**Comparing electron affinity, ionisation energy and band gap across films that contain gallium**

Below are 9 films that contain gallium. Their electron affinity, ionisation energy and band gap come from calculations with PBE, run in GPAW. The atomic positions and cell shapes had already been relaxed with PBEsol. The present calculations start from those structures.

\begin{tabular}{lrrrrr}
\hline
crystal & crystal structure & film & electron affinity (eV) & ionisation energy (eV) & band gap (eV) \\
\hline
GaInSbN(11-20) & P3m1 & 7.7 Å & 4.2 & 4.4 & 0.21 \\
Ga3Bi2P(100) & Imm2 & 8.5 Å & 3.8 & 4.4 & 0.61 \\
Ga2In2Sb3As(11-20) & – & 9 Å, As at the surface & 3.8 & 4.9 & 1.06 \\
GaAlAs2(010) & Cm & 8.0 Å & 4.0 & 5.1 & 1.09 \\
Al2GaInS6(010) & Cm & 7.4 Å & 4.5 & 5.2 & 0.70 \\
Al2GaP3(010) & Imm2 & 11.6 Å & 4.2 & 5.5 & 1.25 \\
GaP(110) & zinc blende & 3.8 Å & 3.6 & 5.5 & 1.91 \\
GaInO3(100) & – & 13 Å, In at the surface & 4.8 & 6.7 & 1.91 \\
GaPO4(110) & C222\_1 & 5.0 Å & 3.5 & 8.1 & 4.59 \\
\hline
\end{tabular}

The largest band gap in this set belongs to GaPO4(110), and the smallest band gap belongs to GaInSbN(11-20). Their values are 4.59 eV and 0.21 eV. On the whole, a higher ionisation energy goes with a larger band gap in this table. A few crystals may not follow this. The tendency does not hold everywhere. Take Al2GaInS6(010) and Ga2In2Sb3As(11-20). The ionisation energy of Al2GaInS6(010) is 5.2 eV and that of Ga2In2Sb3As(11-20) is 4.9 eV, so Al2GaInS6(010) has the higher ionisation energy. Even so, the band gap of Al2GaInS6(010) is smaller than that of Ga2In2Sb3As(11-20), 0.70 eV compared with 1.06 eV.